The table lists the mean nearest-neighbour distance and surface energy of 12 films with (100) faces that contain sulfur, calculated with SevenNet-0 in SevenNet 0.13.0.

| crystal | crystal structure | film | mean nearest-neighbour distance (Å) | surface energy (J/m²) |
|---|---|---|---|---|
| Li2SO4(100) | P2_1/c | 8.1 Å | 1.62 | 0.28 |
| CaSO4(100) | Cmcm | 7.0 Å | 1.63 | 0.23 |
| CsCSN(100) | Pnma | 11.9 Å | 1.80 | 0.09 |
| Sr2FeCuSO3(100) | P4/nmm | 3.8 Å | 2.14 | 0.64 |
| FeS2(100) | Pnnm | 8.8 Å | 2.15 | 1.77 |
| Sr2ZnCu2S2O2(100) | I4/mmm | 4.0 Å | 2.23 | 0.61 |
| Bi2SO2(100) | I4/mmm | 3.8 Å | 2.29 | 0.26 |
| VS(100) | Pnma | 11.7 Å | 2.30 | 1.02 |
| NbVS4(100) | Cmmm | 8.2 Å | 2.32 | 0.10 |
| Ag2S(100) | Cmcm | 6.9 Å | 2.43 | 0.23 |
| Ga3SbS4(100) | I4/mmm | 8.2 Å | 2.55 | −0.09 |
| Sn2SeS(100) | Pmn2_1 | 6.2 Å | 2.59 | 0.31 |

The surface energy ranges from −0.09 J/m² for Ga3SbS4(100) to 1.77 J/m² for FeS2(100). Comparing the surface energy with the mean nearest-neighbour distance does not reveal any clear pattern here.